## Computed values for oxygen-doped crystals: substitution energy and density of states near the Fermi level

The table below lists the calculated substitution energy and density of states near the Fermi level of 10 oxygen-doped crystals, obtained with PBEsol in GPAW.

| crystal | crystal structure | defect | substitution energy (eV) | DOS within 0.4 eV of the Fermi level (states/eV per atom) |
|---|---|---|---|---|
| TiMoN2 | P-6m2 | O-doped, cell of 36 atoms | -0.85 | 0.53 |
| Rh6Sn5B2 | P-62m | O-doped, cell of 26 atoms | 1.91 | 0.46 |
| Ti3Nb2N5 | C2/m | O-doped, cell of 30 atoms | -1.47 | 0.42 |
| Nb2PC | P6_3/mmc | O-doped, cell of 32 atoms | -1.13 | 0.41 |
| Zr4Al2CN | P-3m1 | O-doped, cell of 32 atoms | -3.71 | 0.38 |
| ZrHfTiN3 | Imm2 | O-doped, cell of 30 atoms | -1.53 | 0.38 |
| ZrHfN2 | P4/nmm | O-doped, cell of 32 atoms | -1.04 | 0.33 |
| MgZrInC | P-6m2 | O-doped, cell of 32 atoms | -4.20 | 0.30 |
| TaW3C4 | Pmm2 | O-doped, cell of 32 atoms | -3.15 | 0.24 |
| YSc2N3 | P-3m1 | O-doped, cell of 24 atoms | -3.13 | 0.09 |

The highest density of states near the Fermi level in the table belongs to O-doped TiMoN2 (0.53 states/eV per atom), and the lowest to O-doped YSc2N3 (0.09 states/eV per atom). The density of states near the Fermi level and the substitution energy tend to rise together, with a higher density of states near the Fermi level generally accompanied by a higher substitution energy. O-doped Ti3Nb2N5 does not fit this tendency: its density of states near the Fermi level is higher than that of O-doped ZrHfN2 (0.42 states/eV per atom against 0.33 states/eV per atom), yet its substitution energy is lower (-1.47 eV against -1.04 eV). Of the crystals in the table, 3 contain titanium. Their mean density of states near the Fermi level is 0.44 states/eV per atom, against 0.32 states/eV per atom for the others.

The defects are neutral, and their energies refer to atoms exchanged with the pure elements.